# Band gaps across crystals that contain carbon

For 16 crystals that contain carbon, the table gives the band gaps as calculated with LDA in CP2K. A relaxation with HSE06+D3 provides the crystal structures used here. The mean atomic mass is fixed by the formula and needs no calculation. Band gaps calculated with LDA are usually smaller than measured ones. These calculations leave open whether all the crystals can be made, since some of them are known only from theory.

```
crystal	structure	mean atomic mass (u)	band gap (eV)
HgH6C2	P2_1/c	26	4.20
HC4BrN	P-1	20	1.55
H2SeC4N	P2_1/c	18	2.80
AsH2C8SF3	P-1	17	1.19
CdH6C2	P2_1/c	16	3.88
H2C5S2N2	P2_1/c	14	1.79
H3C4S2NO	P-1	13	1.16
H5C9SClO	P-1	12	1.26
ZnH6C2	P2_1/c	11	4.44
H4CSN2	Pnma	10	3.30
H4CSN2	Pmc2_1	10	3.29
H4C8N	P-1	9	1.49
HC2	P2_1/c	8	2.51
SiH9C3Cl	P2_1/m	8	6.48
H12C11S	P-1	7	2.77
H27SeC17	P-1	7	2.59
```

The band gap ranges from 1.16 eV for H3C4S2NO to 6.48 eV for SiH9C3Cl. The mean atomic mass and the band gap show no clear relation in this table. Along ZnH6C2 4.44 eV, CdH6C2 3.88 eV, HgH6C2 4.20 eV, one element descends its group, while the band gap follows no consistent direction.